Let's start with the table. It holds the band gap, maximum zone-centre phonon frequency without LO shift and effective hole mass of 7 crystals of space group I4/mmm that contain sulfur, all computed with PBEsol in VASP 6.6.1.

```
crystal    band gap (eV)  max. phonon at Γ, no LO shift (cm⁻¹)  hole mass (mₑ)
MgGe2SeS2            0.4                                 227.2           0.086
MgSn2SeS2            0.3                                 264.9           0.150
MgPb2SeS2            0.9                                 266.5           0.358
La2TeS2              1.1                                 308.8           0.341
Ba3Y2S6              1.5                                 371.2           0.644
Li6SeS2              3.0                                 476.6           0.693
Sc2SO2               1.7                                 625.6           0.607
```

The maximum zone-centre phonon frequency without LO shift spans from 227.2 cm⁻¹ for MgGe2SeS2 up to 625.6 cm⁻¹ for Sc2SO2. If you sort by band gap, the maximum zone-centre phonon frequency without LO shift tends to climb along with it. It is a tendency, not a strict rule. One pair that breaks the pattern is MgGe2SeS2 and MgSn2SeS2. The band gap of MgGe2SeS2 is 0.4 eV and that of MgSn2SeS2 is 0.3 eV, yet the maximum zone-centre phonon frequency without LO shift of MgGe2SeS2, 227.2 cm⁻¹, is lower than the 264.9 cm⁻¹ of MgSn2SeS2. Here is a nice series: MgGe2SeS2 227.2 cm⁻¹, MgSn2SeS2 264.9 cm⁻¹, MgPb2SeS2 266.5 cm⁻¹. One element moves down its group, and the maximum zone-centre phonon frequency without LO shift grows with each step.